The table below has 10 point defects in crystals that contain lithium in it. The columns are maximum atomic spin moment and defect formation energy. None of it is measured. It all comes from PBEsol runs in ABINIT.

```
crystal,crystal structure,defect,max. spin moment of an atom (μB),defect formation energy (eV)
LiH2N,I-4,"Li vacancy (4-fold site), cell of 31 atoms",0.18,3.66
LiNbO3,R3c,"Li vacancy, cell of 39 atoms",0.09,5.19
LiBO2,P2_1/c,"B vacancy, cell of 31 atoms",1.02,10.94
Li2IBr,P3m1,"Br vacancy, cell of 35 atoms",0.01,4.28
NaLiTaNbO6,R3,"Nb vacancy, cell of 39 atoms",0.82,17.19
LiCl,rock salt,"Cl vacancy, cell of 31 atoms",0.01,0.85
LiAlO2,P4_12_12,"Al vacancy, cell of 31 atoms",0.61,13.19
KLiTa2O6,R3,"Li-on-Ta antisite (site 1 of 2), cell of 30 atoms",0.94,12.10
Li4AgF5,C2/m,"Li vacancy (6-fold site), cell of 29 atoms",0.20,4.85
Li6BrCl5,P2/m,"Cl vacancy (site 2 of 3), cell of 23 atoms",0.01,4.62
```

There are 5 crystals here that contain oxygen. On average their maximum atomic spin moment is 0.70 μB, against 0.08 μB for the remaining ones. Put the maximum atomic spin moment next to the defect formation energy. Mostly, when one goes up, so does the other. But look at the Li vacancy in LiH2N and the Cl vacancy in Li6BrCl5. The Li vacancy in LiH2N has the larger maximum atomic spin moment, 0.18 μB against 0.01 μB. Yet its defect formation energy is lower: 3.66 eV against 4.62 eV. A note on the defects. They are neutral. The energies refer to exchange of atoms with the pure elements.